Calculated density and volume per atom across crystals of two elements

Using VASP 6.6.1 with SCAN, we calculated the density and volume per atom of 11 crystals of two elements, and the results are collected in the table.

| crystal | density (g/cm³) | volume per atom (Å³) |
|---|---|---|
| SiSn7 (P3m1) | 5.38 | 33.125 |
| InAs (zinc blende) | 5.58 | 28.220 |
| Si3Sn (P-3m1) | 3.60 | 23.396 |
| WSb2 (I4/mcm) | 11.46 | 20.633 |
| Nb3Ir (Pm-3n) | 11.66 | 16.770 |
| TaAl2 (P6/mmm) | 8.21 | 15.842 |
| SnO2 (I4_1/amd) | 6.14 | 13.595 |
| MoSi2 (I4/mmm) | 6.33 | 13.311 |
| NbO2 (rutile) | 5.75 | 12.034 |
| Si3N4 (P6_3/m) | 3.22 | 10.347 |
| TiO2 (Pbcn) | 4.33 | 10.213 |

At 11.66 g/cm³, the density of Nb3Ir is the highest listed. Si3N4 sits at the other end with 3.22 g/cm³. Between volume per atom and density, the table shows no evident link. To obtain density in g/cm³, divide the mean atomic mass in u by the volume per atom in Å³ and multiply by 1.6605.